### Refractive index and band gap of crystals of space group R3m that contain chlorine

We calculated the refractive index and band gap of 6 crystals of space group R3m that contain chlorine with r2SCAN, running the calculations in the unnamed plane-wave code. The table gathers the results. The geometry of each crystal comes from an earlier relaxation with PBEsol, a separate method. Note the difference in origin: the mean atomic mass follows from the formula, not from the calculations.

\begin{tabular}{lrrr}
\hline
crystal & mean atomic mass (u) & long-wavelength refractive index & band gap (eV) \\
\hline
Sr2ClF3 & 44.61 & 1.52 & 6.6 \\
Ba2ClF3 & 61.18 & 1.55 & 6.6 \\
CsGeCl3 & 62.38 & 2.09 & 1.6 \\
Ca2ClF3 & 28.77 & 1.55 & 6.7 \\
Pb2ClF3 & 84.47 & 1.85 & 4.4 \\
CsPbCl3 & 89.29 & 1.91 & 2.3 \\
\hline
\end{tabular}

Start by finding the ends of the range. CsGeCl3 has the highest refractive index in the table, 2.09, and Sr2ClF3 has the lowest refractive index, 1.52. Sort the rows by band gap and the refractive index mostly drops as you go, so a larger band gap usually means a lower refractive index. The trend breaks for Ca2ClF3 and Sr2ClF3: Ca2ClF3 has a larger band gap (6.7 eV, against 6.6 eV for Sr2ClF3), but the refractive index of Ca2ClF3 is higher, at 1.55 against 1.52. Going down a group for one element does not always move the refractive index one way, as Ca2ClF3 1.55, Sr2ClF3 1.52, Ba2ClF3 1.55 shows.